# Crystals of three elements: band gap, elastic constant C11, Poisson's ratio and elastic constant C12

We calculated band gap, elastic constant C11, Poisson's ratio and elastic constant C12 for 17 crystals of three elements. The runs used r2SCAN+rVV10 in VASP. Results are in the table.

```
crystal,band gap (eV),C11 (GPa),Poisson's ratio,C12 (GPa)
Al3AsP2 (P3m1),1.631,163,0.26,55
Al3SbAs2 (I-4m2),1.427,132,0.27,29
W3MoTe8 (P-6m2),0.922,135,0.19,29
AlTlSe2 (I4/mcm),0.820,54,0.28,22
Hf3Se5S (P3m1),0.779,133,0.22,26
NbFeSb (half-Heusler),0.752,347,0.29,99
GaTlSe2 (I4/mcm),0.749,51,0.30,20
MoTeS (R3m),0.596,175,0.23,43
HfGeN2 (R-3m),0.319,349,0.25,87
TiSnSe4 (P3m1),0.242,118,0.26,30
MgSnTe2 (P4/mmm),0.000,90,0.25,46
Ta4GeC3 (P-43m),0.000,266,0.44,146
HgPbTe2 (P4/mmm),0.000,70,0.34,45
Ga3P2N (P3m1),0.000,184,0.26,66
BaPbBi2 (P4/mmm),0.000,56,0.31,31
HgCdTe2 (P4/mmm),0.000,90,0.32,48
Hf3NbO8 (Pm-3m),0.000,583,0.31,135
```

The elastic constant C12 ranges from 20 GPa for GaTlSe2 to 146 GPa for Ta4GeC3. Crystals with a higher elastic constant C12 mostly have a higher elastic constant C11 as well. An exception: HgPbTe2 has a higher elastic constant C12 than Hf3Se5S (45 GPa, 26 GPa), but a lower elastic constant C11 (70 GPa, 133 GPa). The 4 crystals that contain selenium have a mean elastic constant C12 of 24 GPa. The others average 66 GPa.